## Calculation record: maximum zone-centre phonon frequency without LO shift, volume per atom, formation energy and minimum optical phonon frequency of crystals that contain oxygen

The following table holds the maximum zone-centre phonon frequency without LO shift, volume per atom, formation energy and minimum optical phonon frequency of 16 crystals that contain oxygen. The values come from calculations in MACE with MACE-MPA-0.

```
crystal             max. phonon at Γ, no LO shift (cm⁻¹)  volume per atom (Å³)  formation energy (eV/atom)  min. optical phonon at Γ (cm⁻¹)
KGaSeO (Pmm2)                                     438.24                22.611                       -1.26                             53.1
SrY4PbO8 (Amm2)                                   551.71                15.563                       -3.16                             21.9
Cu4SiCO6 (C2)                                    1461.78                14.851                       -1.16                             56.4
LaLuY2O6 (P3m1)                                   554.76                14.222                       -3.63                             61.6
La2HgGeO6 (P4/mmm)                                771.58                13.839                       -2.06                           -237.1
La2YSc3O9 (P4/mmm)                                810.15                13.329                       -3.40                           -195.5
LaYCuO4 (Aem2)                                    612.77                13.326                       -2.71                           -134.2
GaInCu2O4 (P2/m)                                  625.93                12.899                       -1.35                             78.9
LiAg3Rh2O6 (C2/m)                                 525.02                12.875                       -0.83                             80.8
AlInSn2O6 (R3)                                    586.64                12.757                       -1.86                             76.2
Hf4CO3 (Pmmm)                                     523.48                11.999                       -2.07                           -103.5
Zn6HgO7 (C2/m)                                    489.29                11.296                       -1.23                             13.5
Ti2AlAuO6 (P4/mmm)                                830.79                11.146                       -1.95                           -337.3
Y2TiAlO6 (P4/mmm)                                 710.51                11.092                       -3.22                           -108.9
LuTiSO6 (P312)                                    674.10                10.789                       -2.36                            126.8
HfGe3O8 (Immm)                                    821.51                10.470                       -2.20                             83.2
```

In this set, the volume per atom does not follow the maximum zone-centre phonon frequency without LO shift in any clear way. KGaSeO shows the largest volume per atom in the table, 22.611 Å³. The smallest volume per atom, 10.470 Å³, belongs to HfGe3O8. The 3 crystals that contain titanium have a mean volume per atom of 11.009 Å³, the others a mean of 13.849 Å³. The table lists phonon frequencies, with imaginary frequencies entered as negative numbers. Any negative entry means the structure is not stable in this arrangement.